Crystals of two elements compared by Young's modulus, volume per atom and elastic constant C11

This table summarises the Young's modulus, volume per atom and elastic constant C11 of 13 crystals of two elements. The values are not measured but were calculated with optB88-vdW in VASP.

<table>
<tr><th>crystal</th><th>structure</th><th>Young's modulus (GPa)</th><th>volume per atom (Å³)</th><th>C11 (GPa)</th></tr>
<tr><td>ScBi</td><td>rock salt</td><td>84.5</td><td>27.2</td><td>140</td></tr>
<tr><td>YBi</td><td>rock salt</td><td>83.0</td><td>31.5</td><td>138</td></tr>
<tr><td>SiC</td><td>wurtzite</td><td>435.6</td><td>10.5</td><td>497</td></tr>
<tr><td>TiN</td><td>rock salt</td><td>466.5</td><td>9.6</td><td>597</td></tr>
<tr><td>SiGe</td><td>wurtzite</td><td>133.7</td><td>21.8</td><td>158</td></tr>
<tr><td>GeTe</td><td>R3m</td><td>56.7</td><td>28.5</td><td>85</td></tr>
<tr><td>MnRh</td><td>CsCl type</td><td>210.8</td><td>13.8</td><td>263</td></tr>
<tr><td>Zn3Pt</td><td>P-6m2</td><td>79.7</td><td>15.2</td><td>132</td></tr>
<tr><td>Al2Au</td><td>antifluorite</td><td>100.7</td><td>18.5</td><td>138</td></tr>
<tr><td>GaN</td><td>P-6m2</td><td>109.7</td><td>13.8</td><td>390</td></tr>
<tr><td>ScCu</td><td>CsCl type</td><td>103.4</td><td>17.0</td><td>131</td></tr>
<tr><td>NbMo2</td><td>I4/mmm</td><td>252.5</td><td>16.5</td><td>409</td></tr>
<tr><td>TaIr3</td><td>Cu3Au type</td><td>504.7</td><td>15.2</td><td>530</td></tr>
</table>

The table shows a broad inverse tendency: where the volume per atom is larger, the elastic constant C11 is usually lower. SiGe departs from this trend. Its volume per atom is larger than that of Zn3Pt (21.8 Å³ against 15.2 Å³), yet its elastic constant C11 is higher (158 GPa against 132 GPa). YBi stands at the upper end of the range, with a volume per atom of 31.5 Å³, and TiN at the lower end, with 9.6 Å³.